Maximum atomic spin moment and mean nearest-neighbour distance of films with (100) faces that contain platinum from calculation

Listed below are 8 films with (100) faces that contain platinum, each with its maximum atomic spin moment and mean nearest-neighbour distance as calculated with PBE in the unnamed code.

| crystal | crystal structure | film | max. spin moment of an atom (μB) | mean nearest-neighbour distance (Å) |
|---|---|---|---|---|
| Fe3Co2Pt(100) | P2/m | 6.3 Å | 3.0 | 2.4380 |
| Fe2Co3Pt(100) | – | 8 Å, Pt at the surface | 2.8 | 2.4416 |
| Ni2CuPt(100) | – | 9 Å, Cu at the surface | 0.7 | 2.5200 |
| Ni3Pt(100) | C2/m | 12.7 Å | 0.8 | 2.5215 |
| Ni2PtRu(100) | – | 9 Å, Ru at the surface | 0.8 | 2.5565 |
| Ni2PdPt(100) | – | 9 Å, Pd at the surface | 0.9 | 2.5579 |
| NiPt(100) | C2/m | 13.1 Å | 0.9 | 2.5969 |
| VCrPt4(100) | C2/m | 8.4 Å | 3.1 | 2.6448 |

Here the maximum atomic spin moment and the mean nearest-neighbour distance appear to vary independently of each other. Of the crystals listed, VCrPt4(100) has the largest maximum atomic spin moment, 3.1 μB, and Ni2CuPt(100) the smallest, 0.7 μB.